# Table of work function and layer spacing: sheets that contain iodine

Here are the work function and layer spacing of 15 sheets that contain iodine. None of these values is taken from experiment: each comes from my own PBE+D3(BJ) calculation in VASP.

```
crystal                       form  work function (eV)  layer spacing (Å)
NbIN           parallel, I over Nb                3.65             11.738
Ce2TeI2      turned 180°, I over I                3.79             11.668
La2TeI2                   2 layers                3.80             10.877
Ti5AlI2                   2 layers                3.81             11.061
LaCeTeI2                  2 layers                3.81             10.955
La2PI2                    2 layers                4.30             10.819
YCI                       2 layers                4.36             10.373
ScPd5I2                   2 layers                4.47              9.755
GeBi2I2                   2 layers                4.71             10.512
AlPd4RuI2                 2 layers                4.72             10.348
GaCuI4                    2 layers                4.98              6.636
Sc2Bi2As3I3               2 layers                4.99              9.646
Ni3CuI8                   2 layers                5.22              6.441
TiIN                      2 layers                5.28              8.892
Sr2CuI2O2                 2 layers                6.02              9.798
```

- Among these crystals, the work function of Sr2CuI2O2 is largest, at 6.02 eV, while that of NbIN is smallest, at 3.65 eV.
- In most cases, the crystal with the larger layer spacing has the smaller work function.
- I note an exception in Sr2CuI2O2 and GaCuI4: Sr2CuI2O2 has the larger layer spacing (9.798 Å, against 6.636 Å for GaCuI4), while its work function of 6.02 eV is larger than the 4.98 eV of GaCuI4.
- Of the crystals in the table, 3 contain copper. Their mean work function is 5.41 eV, against 4.31 eV for the remaining ones.
- Although ScPd5I2 and Sr2CuI2O2 have nearly equal layer spacings, 9.755 Å and 9.798 Å, their work functions of 4.47 eV and 6.02 eV are clearly different.